For 6 crystals that contain bismuth we calculated the mean nearest-neighbour distance and maximum zone-centre phonon frequency without LO shift with revPBE+D3(BJ), using CP2K 2026.2. The results are collected in the table below.

| crystal | mean nearest-neighbour distance (Å) | max. phonon at Γ, no LO shift (cm⁻¹) |
|---|---|---|
| AlInBiAs (Pm) | 2.59 | 332.0 |
| BiClO (P4/nmm) | 2.59 | 486.8 |
| Al2BiP (R-3m) | 2.61 | 317.3 |
| SnPbBiP (R3m) | 2.67 | 350.8 |
| BiTeCl (P6_3mc) | 2.99 | 205.2 |
| TlBiI4 (Cmmm) | 3.13 | 124.7 |

BiClO and Al2BiP have almost the same mean nearest-neighbour distance (2.59 Å and 2.61 Å) but clearly different values of the maximum zone-centre phonon frequency without LO shift (486.8 cm⁻¹ and 317.3 cm⁻¹). The maximum zone-centre phonon frequency without LO shift broadly decreases as the mean nearest-neighbour distance increases across the table. SnPbBiP and AlInBiAs depart from this pattern: with 2.67 Å against 2.59 Å, SnPbBiP has the larger mean nearest-neighbour distance, yet its maximum zone-centre phonon frequency without LO shift of 350.8 cm⁻¹ is higher than the 332.0 cm⁻¹ found for AlInBiAs.